### Maximum zone-centre phonon frequency without LO shift and volume per atom calculated for crystals that contain indium

The maximum zone-centre phonon frequency without LO shift and volume per atom shown here were obtained from PET-OMat-S calculations in UPET for 14 crystals that contain indium. Unlike the other columns, the mean atomic mass did not come from the calculations, since it follows from the formula alone.

| crystal | structure | max. phonon at Γ, no LO shift (cm⁻¹) | mean atomic mass (u) | volume per atom (Å³) |
|---|---|---|---|---|
| AlIn3As4 | P-43m | 311 | 83.89 | 27.962 |
| In3Pt3Sn2 | Pm | 168 | 145.89 | 21.685 |
| In3NiCu | P3m1 | 200 | 93.34 | 18.936 |
| Al11In | Amm2 | 296 | 34.30 | 17.476 |
| InCu2Au2 | P3m1 | 221 | 127.17 | 16.948 |
| In2Ni3Pd | P-6m2 | 274 | 85.36 | 16.568 |
| Li4InAgGe2 | R-3m | 350 | 49.46 | 16.312 |
| Ga3InSbN3 | Pmm2 | 585 | 60.97 | 16.006 |
| AlInCu2Pt2 | P-6m2 | 271 | 109.84 | 14.945 |
| In2Ni3Cu3 | Pmm2 | 239 | 74.54 | 13.579 |
| GaInCu2O4 | P-3m1 | 690 | 46.95 | 12.816 |
| Sc4In3N7 | Cm | 562 | 44.45 | 12.185 |
| Sc4InN5 | R-3m | 630 | 36.47 | 11.826 |
| AlGa4InN6 | Cmmm | 658 | 42.06 | 10.192 |

When the crystals were compared, those with a higher mean atomic mass mostly had a lower maximum zone-centre phonon frequency without LO shift. This did not hold for Ga3InSbN3 and Al11In. The mean atomic mass of Ga3InSbN3 was higher, 60.97 u against 34.30 u, yet its maximum zone-centre phonon frequency without LO shift was higher, 585 cm⁻¹ against 296 cm⁻¹. GaInCu2O4 had the highest maximum zone-centre phonon frequency without LO shift of all the crystals, 690 cm⁻¹, whereas the maximum zone-centre phonon frequency without LO shift of In3Pt3Sn2 was the lowest, 168 cm⁻¹.